# Crystals that contain magnesium: elastic constant C33, mean nearest-neighbour distance and elastic constant C11

For 6 crystals that contain magnesium, the elastic constant C33, mean nearest-neighbour distance and elastic constant C11 were calculated with rVV10, using VASP, and the results are collected in the table. The mean atomic mass is given for reference and is obtained from the formula alone.

```
crystal	C33 (GPa)	mean atomic mass (u)	mean nearest-neighbour distance (Å)	C11 (GPa)
MgSnO2 (P4mm)	18.50	43.75	2.07	100.89
MgAsSe3 (R-3)	33.91	67.23	2.46	80.07
MgSc2Se4 (R-3m)	38.04	61.44	2.57	54.95
MgGa2Se4 (R-3m)	55.17	68.52	2.46	78.74
MgH2O2 (P-3m1)	76.49	11.66	1.20	164.83
Mg3BN3 (P4/mmm)	267.31	17.96	1.76	274.12
```

Of all crystals in the table, Mg3BN3 has the highest elastic constant C11, at 274.12 GPa, and MgSc2Se4 the lowest, at 54.95 GPa. Crystals with a larger mean nearest-neighbour distance tend to have a lower elastic constant C11. Mg3BN3 and MgH2O2 go against this tendency: Mg3BN3 has the larger mean nearest-neighbour distance (1.76 Å against 1.20 Å), yet its elastic constant C11 is higher, 274.12 GPa against 164.83 GPa. The 3 crystals that contain selenium have a mean elastic constant C11 of 71.25 GPa, the others one of 179.95 GPa.